This table lists the change in volume per atom and density of states near the Fermi level of 11 point defects in crystals that contain barium. All values were calculated with r2SCAN in VASP 6.6.1.

| crystal | crystal structure | defect | change in volume (%) | DOS within 0.4 eV of the Fermi level (states/eV per atom) |
|---|---|---|---|---|
| BaGa2H2 | P-3m1 | Si-doped, cell of 30 atoms | -0.9 | 0.116 |
| BaIr2B2 | I4/mmm | Cl-doped, cell of 25 atoms | 4.3 | 0.280 |
| BaPtSi3 | I4mm | Cs-doped, cell of 25 atoms | 1.1 | 0.321 |
| BaMg2Tl | Heusler | Zn-doped, cell of 32 atoms | -1.0 | 0.375 |
| BaIr2P2 | I4/mmm | 25% As | 2.1 | 0.399 |
| Ba3Al2Si2 | Immm | 25% Ge | 0.4 | 0.419 |
| BaAlSi | P-6m2 | 25% Ga | 1.9 | 0.475 |
| Ba2YCu3O8 | P4/mmm | 6.25% S | 5.1 | 0.484 |
| BaN2 | C2/c | 12.5% Zr | -3.7 | 0.521 |
| BaPtSb | P-6m2 | P-doped, cell of 24 atoms | -2.2 | 0.586 |
| BaRh2As2 | I4/mmm | Cs-doped, cell of 25 atoms | 1.9 | 0.633 |

Which crystal has the highest density of states near the Fermi level? It is Cs-doped BaRh2As2, at 0.633 states/eV per atom. The lowest belongs to Si-doped BaGa2H2, at 0.116 states/eV per atom. In this table, knowing the density of states near the Fermi level of a crystal tells you little about its change in volume per atom. The two are not clearly linked.